Calculated electron affinity, minimum direct gap and ionisation energy for films with (11-20) faces

We look at 9 films with (11-20) faces. Their electron affinity, minimum direct gap and ionisation energy were calculated with revPBE. The code was GPAW 26.7.0. The structures used here come from an earlier relaxation with PBEsol.

```
crystal          crystal structure             film  electron affinity (eV)  minimum direct gap (eV)  ionisation energy (eV)
VInC2(11-20)                   R3m           10.2 Å                    3.66                    0.505                   3.990
In3Sb2As(11-20)               P3m1            6.8 Å                    4.16                    0.618                   4.480
YCuO2(11-20)                  R-3m            3.5 Å                    2.00                    2.532                   4.535
CdPbSeS(11-20)                 R3m            8.1 Å                    3.43                    1.707                   4.753
Si2GeSn(11-20)                 R3m  4.1 Å, H-capped                    2.81                    2.118                   4.923
Ga2AsP(11-20)                 P3m1            5.9 Å                    4.31                    1.429                   5.282
ZnCdTeSe(11-20)               P3m1            6.4 Å                    3.45                    1.992                   5.432
BN(11-20)                 wurtzite            5.1 Å                    2.47                    3.983                   6.448
CsRbSnF6(11-20)               P3m1           12.4 Å                    2.73                    4.985                   7.707
```

Ga2AsP(11-20) has the largest electron affinity, at 4.31 eV. YCuO2(11-20) has the smallest, at 2.00 eV. There is a tendency here. A larger minimum direct gap mostly means a smaller electron affinity. Compare Ga2AsP(11-20) with VInC2(11-20). Ga2AsP(11-20) has the larger minimum direct gap: 1.429 eV against 0.505 eV. Its electron affinity is larger, though: 4.31 eV against 3.66 eV. CsRbSnF6(11-20) and YCuO2(11-20) are another exception. The minimum direct gap of CsRbSnF6(11-20) is larger, 4.985 eV against 2.532 eV. Yet its electron affinity is larger: 2.73 eV against 2.00 eV.